For 9 crystals of two elements the calculated Fermi velocity and density of states near the Fermi level are given below. The calculations used r2SCAN+rVV10 and were run in VASP. The structures used here come from earlier relaxations with PBE. The mean atomic mass needs no calculation, since it follows from the formula of each crystal.

```
crystal    structure  mean Fermi velocity (×10⁵ m/s)  DOS within 0.2 eV of the Fermi level (states/eV per atom)  mean atomic mass (u)
AlCu       NiAs type                            9.06                                                      0.225                  45.3
FeCo       CsCl type                            6.85                                                      0.331                  57.4
YS         rock salt                            8.95                                                      0.445                  60.5
BiSb     zinc blende                            5.37                                                      0.465                 165.4
GePb            R-3m                            7.72                                                      0.535                 139.9
VPt3          I4/mmm                            3.74                                                      0.769                 159.0
MnFe       CsCl type                            3.51                                                      0.836                  55.4
NbCu            R-3m                            5.58                                                      0.855                  78.2
FeAg3     Cu3Au type                            2.95                                                      1.169                  94.9
```

There is a tendency for the density of states near the Fermi level to go down as the Fermi velocity goes up, with some exceptions. Compare NbCu and VPt3: Fermi velocity 5.58 ×10⁵ m/s and 3.74 ×10⁵ m/s, density of states near the Fermi level 0.855 states/eV per atom and 0.769 states/eV per atom. Here the crystal with the higher Fermi velocity has the higher density of states near the Fermi level, against the trend. The mean Fermi velocity is 4.44 ×10⁵ m/s for the 3 crystals that contain iron and 6.74 ×10⁵ m/s for the rest. Of all entries, AlCu shows the highest Fermi velocity (9.06 ×10⁵ m/s) and FeAg3 the lowest (2.95 ×10⁵ m/s).